### Point defects in crystals that contain bromine: gap between filled and empty levels, maximum shift of a host atom and maximum atomic spin moment

Using r2SCAN in VASP 6.6.1, I worked out the gap between filled and empty levels, maximum shift of a host atom and maximum atomic spin moment for 19 point defects in crystals that contain bromine, and these calculated values make up the table below.

```
crystal      crystal structure                                                defect  gap between filled and empty levels (eV)  max. shift of a host atom (Å)  max. spin moment of an atom (μB)
RbBr                 rock salt                          Br vacancy, cell of 31 atoms                                     0.410                           0.01                             0.010
K2BrCl                  P4/mmm                          Br vacancy, cell of 31 atoms                                     0.584                           0.03                             0.011
Na3BrCl2                I4/mmm                          Cl vacancy, cell of 29 atoms                                     0.594                           0.03                             0.015
Li6BrClO2               P4/mmm                          Br vacancy, cell of 39 atoms                                     0.755                           0.04                             0.015
Na6BrClO2                Fm-3m                          Br vacancy, cell of 39 atoms                                     0.138                           0.01                             0.016
SrHBr                   P4/nmm                          Br vacancy, cell of 23 atoms                                     0.606                           0.07                             0.027
CaBr2                 P4_2/mnm                          Br vacancy, cell of 23 atoms                                     0.872                           0.13                             0.048
Cs2BrCl                 P4/mmm                          Cs vacancy, cell of 31 atoms                                     0.000                           0.24                             0.065
CsCaBr3               P6_3/mmc                          Br vacancy, cell of 29 atoms                                     0.942                           0.30                             0.069
CsK3IBr3                 Pm-3m                          Cs vacancy, cell of 31 atoms                                     0.000                           0.07                             0.099
LiBr                  wurtzite                          Li vacancy, cell of 35 atoms                                     0.000                           0.05                             0.146
Cs2SnI4BrCl               I4mm                     Cl interstitial, cell of 37 atoms                                     0.000                           0.14                             0.203
K4Br2O                  I4/mmm            K vacancy (14-fold site), cell of 34 atoms                                     0.000                           0.28                             0.214
KBr                  CsCl type                      H interstitial, cell of 33 atoms                                     2.454                           0.26                             0.312
Mg4AsBr3Cl2              P-62m  Mg vacancy (next to 2 As and 3 Br), cell of 29 atoms                                     1.481                           0.23                             0.365
Rb2TeBr6                 Fm-3m                     Br interstitial, cell of 37 atoms                                     0.000                           0.09                             0.395
Cs2ZrI3Br3                 R3m                          Zr vacancy, cell of 35 atoms                                     0.654                           1.75                             0.645
Cs2ScCoBr6               P-3m1                          Br vacancy, cell of 29 atoms                                     0.827                           0.31                             1.972
RbVBr3                P6_3/mmc                          Rb vacancy, cell of 29 atoms                                     0.000                           0.07                             2.532
```

Broadly speaking, the maximum shift of a host atom and the maximum atomic spin moment rise together, though there are some exceptions. The Br vacancy in CsCaBr3 goes against this. Its maximum shift of a host atom is larger than that of the Rb vacancy in RbVBr3 (0.30 Å against 0.07 Å), yet its maximum atomic spin moment is smaller (0.069 μB against 2.532 μB). For the 3 crystals that contain rubidium, the average maximum atomic spin moment comes to 0.979 μB, against 0.264 μB for the remaining crystals. Of the crystals in the table, the Rb vacancy in RbVBr3 has the largest maximum atomic spin moment (2.532 μB) and the Br vacancy in RbBr has the smallest maximum atomic spin moment (0.010 μB).